Crystals of space group Pmm2: calculated mean nearest-neighbour distance and density

The table below contains 8 crystals of space group Pmm2, together with their mean nearest-neighbour distance and density as calculated in the unnamed code with HSE06. The column of mean atomic mass requires no calculation, as it is determined by the formula.

```json
[
  {"crystal": "TaMoC2", "mean nearest-neighbour distance (Å)": 2.199, "density (g/cm³)": 11.621, "mean atomic mass (u)": 75},
  {"crystal": "Pb6Te3Se2S", "mean nearest-neighbour distance (Å)": 3.062, "density (g/cm³)": 7.919, "mean atomic mass (u)": 151},
  {"crystal": "Nb2SeS", "mean nearest-neighbour distance (Å)": 2.517, "density (g/cm³)": 7.492, "mean atomic mass (u)": 74},
  {"crystal": "TaMoN2", "mean nearest-neighbour distance (Å)": 2.183, "density (g/cm³)": 12.319, "mean atomic mass (u)": 76},
  {"crystal": "HfTi2MoN4", "mean nearest-neighbour distance (Å)": 2.128, "density (g/cm³)": 8.850, "mean atomic mass (u)": 53},
  {"crystal": "Hg4SeS3", "mean nearest-neighbour distance (Å)": 2.577, "density (g/cm³)": 7.580, "mean atomic mass (u)": 122},
  {"crystal": "AlGa3Bi3P", "mean nearest-neighbour distance (Å)": 2.624, "density (g/cm³)": 6.467, "mean atomic mass (u)": 112},
  {"crystal": "TiTa2NbN4", "mean nearest-neighbour distance (Å)": 2.192, "density (g/cm³)": 11.139, "mean atomic mass (u)": 70}
]
```

Among these crystals, the mean nearest-neighbour distance of Pb6Te3Se2S is the largest, at 3.062 Å. That of HfTi2MoN4 is the smallest, at 2.128 Å. On the whole, a higher mean atomic mass goes together with a larger mean nearest-neighbour distance in this table. One exception concerns TaMoN2 and Nb2SeS. The mean atomic mass is higher for TaMoN2 (76 u) than for Nb2SeS (74 u), while the mean nearest-neighbour distance of TaMoN2, at 2.183 Å, is smaller than that of Nb2SeS, at 2.517 Å.